This table gives calculated values of the band gaps for 11 crystals that contain oxygen. The calculations were carried out with LDA (VWN) in FLEUR. The crystal structures were relaxed beforehand with a different method, PBEsol. The mean atomic mass is not a result of the calculations. It follows directly from the chemical formula.

| crystal | band gap (eV) | mean atomic mass (u) |
|---|---|---|
| Al2O3 (R-3c) | 6.072 | 20 |
| MgO (rock salt) | 4.673 | 20 |
| HfO2 (P4_2/mnm) | 3.766 | 70 |
| NaScO2 (I4_1/amd) | 3.424 | 25 |
| BaCaZr2O6 (Amm2) | 3.304 | 46 |
| Mg3ZnO4 (P4/mmm) | 2.622 | 25 |
| Mg3ZnS3O (Amm2) | 2.077 | 31 |
| GeSnO4 (Pnc2) | 1.279 | 43 |
| LaFeSb2O6 (R3) | 1.006 | 53 |
| Cu3AgO2 (R-3m) | 0.698 | 55 |
| TaWO4 (Cmmm) | 0.000 | 71 |

Among the crystals in the table, Al2O3 has the largest band gap, at 6.072 eV, and TaWO4 the smallest, at 0.000 eV. In general, the mean atomic mass is lower where the band gap is larger, with some exceptions. The comparison of HfO2 with Mg3ZnS3O runs against this pattern. Although HfO2 has a larger band gap (3.766 eV versus 2.077 eV), its mean atomic mass of 70 u is higher than that of Mg3ZnS3O (31 u). As a rule, LDA (VWN) gives band gaps that are smaller than those found by measurement.